**Computed density, density of states near the Fermi level and mean nearest-neighbour distance in a set of crystals of three elements**

This table holds calculated density, density of states near the Fermi level and mean nearest-neighbour distance for 10 crystals of three elements. The method was PBE, and the program GPAW 26.7.0. The mean atomic mass in the table is not a result of the calculations. It follows directly from the chemical formula.

```
crystal,density (g/cm³),DOS within 0.2 eV of the Fermi level (states/eV per atom),mean atomic mass (u),mean nearest-neighbour distance (Å)
Ta2OsMo (Heusler),16.4,0.3,162,2.7734
LuRh3B (Pm-3m),11.2,0.7,99,2.2649
CoCuRu (I4mm),10.1,1.2,75,2.5060
ZnAuGe2 (Pmn2_1),8.9,0.4,102,2.6638
LuGaGe (Imma),8.9,0.4,106,2.8358
LuGaIn2 (P4/mmm),8.7,0.4,119,3.1370
TiNb3Co4 (P4/mmm),8.2,0.9,70,2.6226
BaMo2As2 (I4/mmm),7.1,0.7,96,2.7571
ZrPdP2 (P4/nmm),6.7,0.5,65,2.6092
Si3GeC2 (Imm2),3.7,0.1,30,1.9997
```

The highest density in the table is that of Ta2OsMo, at 16.4 g/cm³, and the lowest is that of Si3GeC2, at 3.7 g/cm³. A higher mean atomic mass mostly goes together with a higher density in this table. Compared with LuRh3B, LuGaIn2 has a higher mean atomic mass, 119 u against 99 u. Its density, however, is lower: 8.7 g/cm³ against 11.2 g/cm³. The volume per atom accounts for the density of LuGaIn2 falling below that of LuRh3B despite its heavier atoms: 22.534 Å³ for LuGaIn2, against 14.641 Å³. As density equals mean atomic mass divided by volume per atom, the extra room more than offsets the additional mass.